### Films that contain nickel: mean nearest-neighbour distance and surface energy

Calculated mean nearest-neighbour distance and surface energy of 14 films that contain nickel. Method PET-MAD-S 1.6, program UPET 0.3.1.

```
crystal	crystal structure	film	mean nearest-neighbour distance (Å)	surface energy (J/m²)
TlNi2S2(101)	I4/mmm	10.7 Å	2.36	0.4
NiSi(001)	P2_13	4.5 Å	2.29	1.1
Ni2AgSn(110)	Heusler	4.3 Å	2.60	1.1
NiPtGe(100)	Pmmn	9.8 Å	2.35	1.3
Al2NiCu(110)	P4/mmm	10.4 Å	2.46	1.4
LaNi2Si(11-20)	R-3m	6.0 Å	2.43	1.5
NiRhAs(100)	P4/nmm	12.4 Å	2.35	1.6
Sc2InNi2(100)	P4/mbm	3.5 Å	2.47	1.6
NiPdSi2(010)	Pmc2_1	17.5 Å	2.33	1.9
YNi2Si2(100)	I4/mmm	7.9 Å	2.37	1.9
NiCu(101)	P4/mmm	8.0 Å	2.43	2.0
HfGaNi(10-10)	P-62m	17.6 Å	2.53	2.4
TiNiGe(001)	Pnma	10.5 Å	2.43	2.5
TiNiSi(110)	half-Heusler	5.9 Å	2.33	2.5
```

Here, knowing surface energy says little about mean nearest-neighbour distance.